# Formation energy, maximum zone-centre phonon frequency without LO shift and band gap of crystals that contain scandium

The table covers 15 crystals that contain scandium. Their formation energy, maximum zone-centre phonon frequency without LO shift and band gap were not measured but calculated, using PBEsol as implemented in the unnamed code. The column of mean atomic mass was derived from the chemical formula alone and was not calculated.

```
crystal     structure  mean atomic mass (u)  formation energy (eV/atom)  max. phonon at Γ, no LO shift (cm⁻¹)  band gap (eV)
ScAl2InO6       P-3m1                  31.0                       -2.84                                772.65           2.92
ScAl2Ga3N6       P3m1                  32.7                       -1.03                                781.39           2.60
Sc3AlIn2N6       P31m                  39.6                       -1.11                                642.50           1.64
Sc2GaIn2N5       C2/m                  45.9                       -0.74                                599.05           1.44
Sc2ZrPbO6      P4/mmm                  48.4                       -2.57                                787.55           0.91
Sc3AlInN5         R3m                  34.7                       -1.40                                679.58           0.84
Sc4CoIr7         C2/m                 132.0                       -0.70                                284.61           0.00
Na3ScAs2         Cmmm                  44.0                       -0.42                                243.56           0.00
Ba2ScRuO6       Fm-3m                  51.7                       -2.57                                754.39           0.00
ScTaC2           R-3m                  62.5                       -0.77                                714.94           0.00
Sc4GaPt3         R-3m                 104.3                       -1.07                                249.24           0.00
ScTaMnCo         P4mm                  84.9                       -0.23                                288.43           0.00
LaScP          I4/mmm                  71.6                       -1.09                                272.89           0.00
ScIn3C3         P-6m2                  60.8                        0.97                                522.44           0.00
Y2Sc2Si3        P-6m2                  50.3                       -0.41                                365.63           0.00
```

A higher maximum zone-centre phonon frequency without LO shift tended to go with a larger band gap in this table. Not every pair followed it. Ba2ScRuO6 had a higher maximum zone-centre phonon frequency without LO shift than Sc2GaIn2N5 (754.39 cm⁻¹ against 599.05 cm⁻¹), but a band gap of 0.00 eV, which was smaller than the 1.44 eV of Sc2GaIn2N5. Likewise, Sc2ZrPbO6 had a higher maximum zone-centre phonon frequency without LO shift than ScAl2InO6, 787.55 cm⁻¹ compared with 772.65 cm⁻¹. Its band gap, at 0.91 eV, was nevertheless smaller than the 2.92 eV recorded for ScAl2InO6. The 3 crystals that contain oxygen averaged 771.53 cm⁻¹ in maximum zone-centre phonon frequency without LO shift, while all other crystals averaged 470.36 cm⁻¹.

Band gaps calculated with PBEsol are usually smaller than measured ones.